What follows is a table of 6 sheets that contain tungsten together with their ionisation energy and electron affinity, each value calculated with LDA in GPAW. Structural relaxation was carried out earlier with PBEsol, and the relaxed structures served as input for these calculations.

```
crystal  ionisation energy (eV)  electron affinity (eV)
WSe2                        5.4                   3.693
W3MoSe8                     5.4                   3.835
WMoSe4                      5.5                   3.925
WMo3Se8                     5.5                   3.991
WSeS                        5.6                   3.916
WS2                         5.9                   4.021
```

Averaged over the 3 crystals that contain molybdenum, the ionisation energy is 5.5 eV. For the rest of the table the mean is 5.6 eV. The two properties tend to move together: where the ionisation energy is higher, the electron affinity is usually larger too. The tendency does not hold for WSeS and WMo3Se8. Here the crystal with the higher ionisation energy is WSeS (5.6 eV against 5.5 eV), but the electron affinity of WSeS (3.916 eV) is smaller than that of WMo3Se8 (3.991 eV).